This data set contains 13 tin-doped crystals. For each, VASP 6.6.1 with r2SCAN provides the calculated maximum gap near the Fermi level and distance to the site's neighbours.

| crystal | crystal structure | defect | max. gap near the Fermi level (eV) | mean distance to neighbours (Å) |
|---|---|---|---|---|
| Al3Ga2Sb5 | R3m | Sn-doped, cell of 30 atoms | 0.558 | 2.64 |
| VMnCuO4 | Cmcm | Sn-doped, cell of 28 atoms | 0.960 | 1.96 |
| MgZn2O3 | R3 | Sn-doped, cell of 24 atoms | 1.632 | 2.29 |
| AlGa4As5 | I-4 | Sn-doped, cell of 30 atoms | 1.014 | 2.58 |
| HgTe | zinc blende | Sn-doped, cell of 32 atoms | 0.209 | 2.72 |
| GeBiSbTe4 | – | Sn-doped, sheet, cell of 28 atoms | 0.770 | 3.10 |
| BeTe | zinc blende | Sn-doped, cell of 54 atoms | 1.272 | 2.51 |
| In6SbAs2P3 | P31m | Sn-doped, cell of 36 atoms | 0.232 | 2.67 |
| PbAs2O6 | P-31m | Sn-doped, cell of 27 atoms | 2.658 | 2.06 |
| ScAl2InN4 | I-4 | Sn-doped, cell of 32 atoms | 2.644 | 2.18 |
| La2Ti2O7 | Fd-3m | Sn-doped, cell of 44 atoms | 3.425 | 2.08 |
| Sc2Si2O7 | Fd-3m | Sn-doped, cell of 44 atoms | 2.618 | 2.09 |
| Ga3InAs4 | Amm2 | Sn-doped, cell of 32 atoms | 0.356 | 2.65 |

- The distance to the site's neighbours ranges from 1.96 Å for Sn-doped VMnCuO4 to 3.10 Å for Sn-doped GeBiSbTe4.
- Crystals with a larger distance to the site's neighbours mostly have a smaller maximum gap near the Fermi level.
- Sn-doped ScAl2InN4 breaks the pattern relative to Sn-doped VMnCuO4. Its distance to the site's neighbours is larger (2.18 Å against 1.96 Å), while its maximum gap near the Fermi level is larger (2.644 eV against 0.960 eV).
- Sn-doped GeBiSbTe4 and Sn-doped In6SbAs2P3 give another counterexample. Compared with Sn-doped In6SbAs2P3, Sn-doped GeBiSbTe4 shows a larger distance to the site's neighbours (3.10 Å versus 2.67 Å) together with a larger maximum gap near the Fermi level (0.770 eV versus 0.232 eV).
- The 5 crystals that contain oxygen have a mean distance to the site's neighbours of 2.10 Å. The others average 2.63 Å.